**Computed band gaps: crystals of space group Pm-3m that contain fluorine**

For this exercise we took 8 crystals of space group Pm-3m that contain fluorine and calculated their band gaps with GLLB-SC, using GPAW. The results are in the table. We did not relax the structures in this step. They had already been relaxed with PBEsol. We did not calculate the mean atomic mass. It came straight from the formula of each crystal.

| crystal | mean atomic mass (u) | band gap (eV) |
|---|---|---|
| Sr3CaF8 | 37.91 | 12.83 |
| Cd3PbF8 | 58.03 | 4.80 |
| HgPb3F8 | 81.18 | 4.77 |
| Li4Cl3F | 19.14 | 10.25 |
| BaSr3F8 | 46.01 | 12.16 |
| Ba3SrF8 | 54.30 | 12.06 |
| Ba3CdF8 | 56.37 | 8.83 |
| CdPb3F8 | 73.83 | 6.80 |

As a rule, a higher mean atomic mass went along with a smaller band gap in this table. The rule was a tendency, and it had exceptions. The trend breaks for BaSr3F8 and Li4Cl3F. Although the mean atomic mass of BaSr3F8 is higher (46.01 u, compared with 19.14 u for Li4Cl3F), the band gap of BaSr3F8 is larger (12.16 eV, compared with 10.25 eV). Looking down the band gap column, we found the largest value for Sr3CaF8 (12.83 eV) and the smallest for HgPb3F8 (4.77 eV).